The density and mean nearest-neighbour distance of elemental crystals

This table collects calculated density and mean nearest-neighbour distance for 10 elemental crystals. The calculations were carried out in UPET with PET-OMAD-S.

| crystal | structure | density (g/cm³) | mean nearest-neighbour distance (Å) |
|---|---|---|---|
| Al | P-62m | 2.7 | 2.7596 |
| V | bcc | 6.5 | 2.5617 |
| Zr | P6/mmm | 6.8 | 2.9534 |
| Sn | Imma | 7.4 | 3.0184 |
| Sb | fcc | 7.7 | 3.3328 |
| Pb | hcp | 11.5 | 3.4745 |
| Ru | Fmm2 | 12.5 | 2.5843 |
| W | fcc | 19.1 | 2.8272 |
| Re | fcc | 21.2 | 2.7438 |
| Ir | I4/mmm | 22.1 | 2.6418 |

For these crystals, the mean nearest-neighbour distance and the density seem to vary independently of each other.